For 13 crystals that contain lithium I ran PBE calculations in VASP 6.6.1. The table gives the resulting formation energy and band gap. The mean atomic mass column comes straight from the formula.

| crystal | structure | formation energy (eV/atom) | mean atomic mass (u) | band gap (eV) |
|---|---|---|---|---|
| LiTlRu2 | I4/mmm | 0.4470 | 103 | 0.00 |
| LiZrTa | P6_3/mmc | 0.3403 | 93 | 0.00 |
| LiNd2AgAs4 | P-4m2 | -0.9005 | 88 | 0.00 |
| SrLi2PbN2 | Fmmm | -0.1735 | 56 | 0.00 |
| Li2CuBr2Cl | P3m1 | -1.1637 | 45 | 1.80 |
| Li9Sn4 | P6_3/mmc | -0.3804 | 41 | 0.00 |
| Na2Li2Se3S | P3m1 | -0.8220 | 41 | 0.48 |
| Li2HfMoO6 | C2 | -2.4821 | 38 | 2.65 |
| Li2ZrMoO6 | R3 | -2.4843 | 30 | 2.63 |
| LiAlSiGeO6 | C2 | -2.4329 | 23 | 4.04 |
| Li3AsO4 | Pmn2_1 | -1.9462 | 20 | 4.17 |
| LiAlO2 | P6_3/mmc | -2.5322 | 16 | 3.92 |
| Li4HN | I4_1/a | -0.4072 | 7 | 1.98 |

The formation energy ranges from -2.5322 eV/atom for LiAlO2 to 0.4470 eV/atom for LiTlRu2. Crystals with a higher formation energy mostly have a smaller band gap. Li3AsO4 and Li2ZrMoO6 go against this. Li3AsO4 has the higher formation energy (-1.9462 eV/atom against -2.4843 eV/atom), yet its band gap is larger: 4.17 eV against 2.63 eV. 5 crystals contain oxygen. Their formation energy averages -2.3755 eV/atom, against -0.3825 eV/atom for the remaining ones. With PBE, calculated band gaps usually come out smaller than measured.